Calculated shear modulus, effective hole mass and lattice parameter a for crystals of space group P-42m

I ran PBE calculations in VASP 6.6.1 for 16 crystals of space group P-42m and collected their shear modulus, effective hole mass and lattice parameter a in the table below.

| crystal | shear modulus (GPa) | hole mass (mₑ) | a (Å) |
|---|---|---|---|
| ZnCdHg2S4 | 19.26 | 0.14 | 5.8403 |
| Al4Sb2AsP | 34.78 | 0.20 | 5.9167 |
| Al4SbAs2P | 37.85 | 0.22 | 5.8011 |
| B4SbAs2P | 116.40 | 0.25 | 4.8733 |
| Al4SbAsP2 | 39.39 | 0.25 | 5.7380 |
| Zn2CdHgS4 | 23.29 | 0.25 | 5.6617 |
| B4Sb2AsP | 104.10 | 0.27 | 4.9678 |
| MgZn2CdSe4 | 20.09 | 0.28 | 5.8908 |
| Mg2ZnCdSe4 | 17.95 | 0.35 | 5.9945 |
| MgZn6CdS8 | 28.23 | 0.40 | 5.5379 |
| Zn6BeCdS8 | 32.29 | 0.41 | 5.4293 |
| GaInB2N4 | 131.20 | 0.48 | 4.1004 |
| CaZn6CdS8 | 21.46 | 0.51 | 5.6116 |
| Li2HgI4 | 4.75 | 0.74 | 6.5347 |
| YAl2InN4 | 56.65 | 1.39 | 4.7155 |
| ScAlGa2N4 | 74.59 | 1.68 | 4.6250 |

On the whole, the shear modulus is lower where the lattice parameter a is larger. One pair that does not fit is Al4Sb2AsP (lattice parameter a 5.9167 Å, shear modulus 34.78 GPa) and CaZn6CdS8 (lattice parameter a 5.6116 Å, shear modulus 21.46 GPa). The lattice parameter a of Al4Sb2AsP is larger, and still its shear modulus is higher. Of all entries, GaInB2N4 comes out with the highest shear modulus (131.20 GPa). The lowest shear modulus is that of Li2HgI4, at 4.75 GPa.